Below are the maximum shift of a host atom and outward shift of the neighbours of 10 point defects in crystals that contain silicon. All values come from PBE calculations run in GPAW 26.7.0.

<table>
<tr><th>crystal</th><th>crystal structure</th><th>defect</th><th>max. shift of a host atom (Å)</th><th>mean outward shift of neighbours (Å)</th></tr>
<tr><td>Si4Ge</td><td>Cm</td><td>Si vacancy (site 7 of 8), cell of 29 atoms</td><td>0.34</td><td>−0.200</td></tr>
<tr><td>ZrSiC2</td><td>R3m</td><td>Si vacancy, cell of 27 atoms</td><td>0.56</td><td>0.468</td></tr>
<tr><td>WSi2</td><td>I4/mmm</td><td>W vacancy, cell of 26 atoms</td><td>0.04</td><td>−0.029</td></tr>
<tr><td>Si3Ge4Sn</td><td>Cm</td><td>Sn vacancy, cell of 31 atoms</td><td>0.46</td><td>−0.318</td></tr>
<tr><td>SiTe2</td><td>–</td><td>Si-on-Te antisite, sheet, cell of 36 atoms</td><td>0.38</td><td>−0.127</td></tr>
<tr><td>Si3Ge5</td><td>P3m1</td><td>Si vacancy (site 3 of 3), cell of 31 atoms</td><td>0.32</td><td>−0.112</td></tr>
<tr><td>Si3GePb3C5</td><td>P3m1</td><td>Ge-on-Pb antisite (site 2 of 3), cell of 36 atoms</td><td>0.28</td><td>−0.224</td></tr>
<tr><td>SiSnC2</td><td>P3m1</td><td>Sn vacancy (site 2 of 2), cell of 31 atoms</td><td>0.12</td><td>0.086</td></tr>
<tr><td>MoSiC2</td><td>P-4m2</td><td>C-on-Si antisite, +1% biaxial strain in the (001) plane, cell of 32 atoms</td><td>0.32</td><td>−0.317</td></tr>
<tr><td>Si3Ge3N8</td><td>R3</td><td>N vacancy (next to 3 Si), cell of 27 atoms</td><td>0.13</td><td>0.009</td></tr>
</table>

The maximum shift of a host atom and the outward shift of the neighbours appear unrelated in this table, at least in any clear way. Looking at the outward shift of the neighbours, the Si vacancy in ZrSiC2 comes out on top with 0.468 Å, and the Sn vacancy in Si3Ge4Sn comes last with −0.318 Å.